# The volume per atom and Poisson's ratio of crystals that contain oxygen

Calculations with rigid-ion Morse in LAMMPS 22 Jul 2025 gave the volume per atom and Poisson's ratio of 14 crystals that contain oxygen. The table below shows the results.

| crystal | volume per atom (Å³) | Poisson's ratio |
|---|---|---|
| Sr2ZrSnO6 (P4/mmm) | 13.96 | 0.259 |
| SnSiO4 (Pmma) | 22.39 | 0.395 |
| SiGeO4 (I-4m2) | 9.58 | 0.315 |
| MgGe2O5 (Cmcm) | 10.76 | 0.292 |
| Mg4TiSiO8 (P3m1) | 11.31 | 0.325 |
| TiO2 (Pbca) | 10.81 | 0.276 |
| TiO2 (I4_1/amd) | 11.41 | 0.315 |
| BaMgMnO3 (Imm2) | 13.96 | 0.296 |
| Ba3Ti2SnO9 (P4/mmm) | 13.24 | 0.261 |
| Mg2Zn2Ge3SnO12 (R3) | 10.20 | 0.305 |
| ZrO2 (P4_2/mnm) | 12.79 | 0.309 |
| Ba4SiGe3O12 (P1) | 17.34 | 0.281 |
| Ba4Si3GeO12 (P1) | 16.76 | 0.278 |
| Ca3ZnO4 (Pm-3m) | 12.81 | 0.262 |

No clear link between the Poisson's ratio and the volume per atom appears in these data. SnSiO4 has the largest volume per atom in the table (22.39 Å³). The smallest belongs to SiGeO4 (9.58 Å³).

Some of these crystals exist only on paper. Calculations of this kind do not show which of them can be made.